Ionisation energy and band gap for a set of films that contain aluminium

Calculations with VASP at the SCAN level have now been completed for 8 films that contain aluminium, and the table gives their ionisation energy and band gap. All structures come from an earlier relaxation with PBE.

| crystal | crystal structure | film | ionisation energy (eV) | band gap (eV) |
|---|---|---|---|---|
| YAl3N4(100) | C2/m | 19.8 Å | 3.7 | 1.393 |
| Al2AsP(11-20) | R3m | 7.9 Å | 5.8 | 1.574 |
| ScAlN2(11-20) | R-3m | 9.2 Å | 3.9 | 1.349 |
| YAlO3(11-20) | R-3c | 10.6 Å | 6.8 | 4.546 |
| Sc3AlN4(11-20) | R-3m | 7.8 Å | 3.5 | 0.574 |
| LaLu2AlO6(11-20) | – | 8 Å, Al at the surface | 7.1 | 4.182 |
| Al2O3(0001) | R-3c | 4.4 Å | 5.9 | 3.946 |
| AlGa2Sb2As(100) | Imm2 | 6.4 Å | 4.9 | 0.146 |

With some exceptions, the crystals whose band gap is larger also show a higher ionisation energy. The trend does not hold for YAl3N4(100) and AlGa2Sb2As(100). Although YAl3N4(100) has the larger band gap (1.393 eV against 0.146 eV), its ionisation energy is lower: 3.7 eV against 4.9 eV. For the rest of the table the mean ionisation energy is 6.1 eV, whereas the 3 crystals that contain nitrogen average 3.7 eV. Among these crystals, LaLu2AlO6(11-20) has the highest ionisation energy (7.1 eV) and Sc3AlN4(11-20) the lowest (3.5 eV).